Calculations with EAM in LAMMPS 22 Jul 2025 gave the longitudinal speed of sound, elastic constant C13, Poisson's ratio and elastic constant C33 of 9 crystals that contain silver, which are listed in the table.

```json
[
  {"crystal": "AlCu3Ag", "structure": "R3m", "longitudinal speed of sound (km/s)": 4.3, "C13 (GPa)": 78, "Poisson's ratio": 0.38, "C33 (GPa)": 162.4},
  {"crystal": "AlAg8", "structure": "I4/mmm", "longitudinal speed of sound (km/s)": 3.8, "C13 (GPa)": 89, "Poisson's ratio": 0.36, "C33 (GPa)": 121.5},
  {"crystal": "CoNi3Ag4", "structure": "R3m", "longitudinal speed of sound (km/s)": 4.4, "C13 (GPa)": 89, "Poisson's ratio": 0.36, "C33 (GPa)": 215.3},
  {"crystal": "CoCu2Ag", "structure": "R3m", "longitudinal speed of sound (km/s)": 4.3, "C13 (GPa)": 92, "Poisson's ratio": 0.38, "C33 (GPa)": 218.4},
  {"crystal": "Co2CuAg", "structure": "R3m", "longitudinal speed of sound (km/s)": 4.6, "C13 (GPa)": 94, "Poisson's ratio": 0.36, "C33 (GPa)": 242.6},
  {"crystal": "CoAg", "structure": "NiAs type", "longitudinal speed of sound (km/s)": 4.7, "C13 (GPa)": 100, "Poisson's ratio": 0.35, "C33 (GPa)": 231.7},
  {"crystal": "Ag5Au4", "structure": "I4/mmm", "longitudinal speed of sound (km/s)": 3.4, "C13 (GPa)": 111, "Poisson's ratio": 0.38, "C33 (GPa)": 150.0},
  {"crystal": "Co4Ag3Pd", "structure": "R-3m", "longitudinal speed of sound (km/s)": 4.9, "C13 (GPa)": 115, "Poisson's ratio": 0.35, "C33 (GPa)": 274.1},
  {"crystal": "Co4AgPd3", "structure": "R-3m", "longitudinal speed of sound (km/s)": 5.1, "C13 (GPa)": 129, "Poisson's ratio": 0.35, "C33 (GPa)": 303.4}
]
```

Co4AgPd3 had the highest elastic constant C13, at 129 GPa, and AlCu3Ag the lowest, at 78 GPa. The elastic constant C13 mostly rose with the elastic constant C33 across the table.

An exception appeared between CoCu2Ag and Ag5Au4. The elastic constant C33 was 218.4 GPa for CoCu2Ag and 150.0 GPa for Ag5Au4, but the elastic constant C13 was 92 GPa and 111 GPa, so the elastic constant C13 of CoCu2Ag was lower. The mean elastic constant C13 was 88 GPa for the 3 crystals that contain copper and 106 GPa for all other entries.